## Table of volume per atom and density for crystals that contain hafnium

The table below lists the volume per atom and density I have calculated so far for 12 crystals that contain hafnium, using PBE in VASP. The mean atomic mass column is taken from the formulas and not from any of the runs.

| crystal | volume per atom (Å³) | density (g/cm³) | mean atomic mass (u) |
|---|---|---|---|
| HfN2 (cubic Laves) | 10.4 | 11.0 | 68.83 |
| HfO2 (P2_12_12) | 11.0 | 10.6 | 70.16 |
| HfTaN3 (C222_1) | 11.2 | 11.9 | 80.29 |
| HfBe2Si2 (P-1) | 14.2 | 5.9 | 50.54 |
| HfN (Cm) | 14.8 | 10.8 | 96.25 |
| Hf3F2 (Pm-3m) | 18.4 | 10.3 | 114.69 |
| Hf2W2TeS (P-3m1) | 19.6 | 12.5 | 147.39 |
| Hf5F (P6/mmm) | 21.0 | 12.0 | 151.91 |
| HfW2Te2 (P4mm) | 23.8 | 11.2 | 160.27 |
| Hf5C3 (P-6m2) | 24.4 | 7.9 | 116.06 |
| Sr2Hf2W (P3m1) | 27.6 | 8.6 | 143.21 |
| Hf2I3 (P-3m1) | 32.6 | 7.5 | 147.54 |

On the whole, a larger volume per atom is mostly found in the crystals whose mean atomic mass is higher. I note an exception in Hf5F compared with Sr2Hf2W: its mean atomic mass is higher (151.91 u versus 143.21 u), while its volume per atom is smaller (21.0 Å³ versus 27.6 Å³).